The table below lists the maximum atomic spin moment and maximum gap near the Fermi level of 16 point defects in crystals that contain aluminium, calculated with PBEsol in VASP 6.6.1.

```json
[
  {"crystal": "MnAlInO4", "crystal structure": "Imma", "defect": "O interstitial, cell of 29 atoms", "max. spin moment of an atom (μB)": 4.41, "max. gap near the Fermi level (eV)": 0.5},
  {"crystal": "AlFeBi2O6", "crystal structure": "R3", "defect": "Sc-doped, cell of 40 atoms", "max. spin moment of an atom (μB)": 3.94, "max. gap near the Fermi level (eV)": 0.8},
  {"crystal": "Al3AsP2", "crystal structure": "C222", "defect": "Ti-doped, cell of 24 atoms", "max. spin moment of an atom (μB)": 0.71, "max. gap near the Fermi level (eV)": 1.1},
  {"crystal": "LaAlO3", "crystal structure": "R-3c", "defect": "Pd-doped, cell of 40 atoms", "max. spin moment of an atom (μB)": 0.56, "max. gap near the Fermi level (eV)": 1.8},
  {"crystal": "AlGa2InO6", "crystal structure": "Cm", "defect": "Ga vacancy (site 1 of 2), cell of 29 atoms", "max. spin moment of an atom (μB)": 0.48, "max. gap near the Fermi level (eV)": 1.9},
  {"crystal": "Ta3Al3N8", "crystal structure": "Pm", "defect": "Al vacancy (site 3 of 3), cell of 41 atoms", "max. spin moment of an atom (μB)": 0.47, "max. gap near the Fermi level (eV)": 1.0},
  {"crystal": "Al2GaInO6", "crystal structure": "Cm", "defect": "Al vacancy (4-fold site), cell of 29 atoms", "max. spin moment of an atom (μB)": 0.47, "max. gap near the Fermi level (eV)": 2.1},
  {"crystal": "AlGa2N3", "crystal structure": "P3m1", "defect": "Ga vacancy (site 2 of 4), cell of 47 atoms", "max. spin moment of an atom (μB)": 0.46, "max. gap near the Fermi level (eV)": 1.0},
  {"crystal": "Al2Ga3N5", "crystal structure": "Cm", "defect": "Ga vacancy (site 1 of 3), cell of 29 atoms", "max. spin moment of an atom (μB)": 0.43, "max. gap near the Fermi level (eV)": 1.8},
  {"crystal": "LiAlO2", "crystal structure": "P3m1", "defect": "Mg-doped, cell of 36 atoms", "max. spin moment of an atom (μB)": 0.28, "max. gap near the Fermi level (eV)": 2.7},
  {"crystal": "GaAl3N4", "crystal structure": "P-43m", "defect": "6.25% C", "max. spin moment of an atom (μB)": 0.25, "max. gap near the Fermi level (eV)": 2.5},
  {"crystal": "ScAlIn2N4", "crystal structure": "C2/m", "defect": "N interstitial, cell of 33 atoms", "max. spin moment of an atom (μB)": 0.24, "max. gap near the Fermi level (eV)": 0.9},
  {"crystal": "AlGaS3", "crystal structure": "R3c", "defect": "S-on-Al antisite, cell of 40 atoms", "max. spin moment of an atom (μB)": 0.23, "max. gap near the Fermi level (eV)": 0.7},
  {"crystal": "Al2TeSe", "crystal structure": "–", "defect": "16.7% As, sheet", "max. spin moment of an atom (μB)": 0.21, "max. gap near the Fermi level (eV)": 1.1},
  {"crystal": "InAlN2", "crystal structure": "P3m1", "defect": "5.56% Si, +1.6% biaxial strain in the (0001) plane", "max. spin moment of an atom (μB)": 0.18, "max. gap near the Fermi level (eV)": 0.2},
  {"crystal": "AlInCu2O4", "crystal structure": "R-3m", "defect": "Hg-doped, cell of 32 atoms", "max. spin moment of an atom (μB)": 0.09, "max. gap near the Fermi level (eV)": 0.4}
]
```

For the crystals listed, the maximum gap near the Fermi level gives no reliable indication of the maximum atomic spin moment.